Here we collect the density, band gap and effective electron mass of 10 crystals of four elements. Every value was calculated with PBE, using VASP 6.6.1.

\begin{tabular}{lrrrr}
\hline
crystal & structure & density (g/cm³) & band gap (eV) & electron mass (mₑ) \\
\hline
Sr2ZrSnO6 & Pmm2 & 5.61 & 2.35 & 0.315 \\
InTlBi2F8 & Cm & 5.50 & 3.32 & 0.863 \\
Li3Ta2NbO9 & P-3m1 & 5.50 & 1.96 & 0.424 \\
ScGaCu2O4 & P312 & 5.16 & 1.45 & 0.584 \\
Y2ZrS2N2 & P-6m2 & 4.53 & 0.84 & 0.670 \\
YScAlN3 & P2\_1 & 4.04 & 2.21 & 0.879 \\
Mg2Zn5SeS6 & R3m & 3.58 & 1.71 & 0.180 \\
Y2BeP2S & P-6m2 & 3.09 & 1.01 & 0.602 \\
Cs2NaYCl6 & Fm-3m & 3.03 & 5.11 & 1.700 \\
Rb3NaLi4S4 & P-43m & 2.21 & 2.28 & 0.353 \\
\hline
\end{tabular}

In this table, the band gap and the effective electron mass show no clear relation to each other.

Keep in mind that PBE typically overestimates volumes a little, so the densities come out slightly low. Not all of these crystals are known to be makeable. Calculations like these cannot show that, and some of the crystals exist only on paper.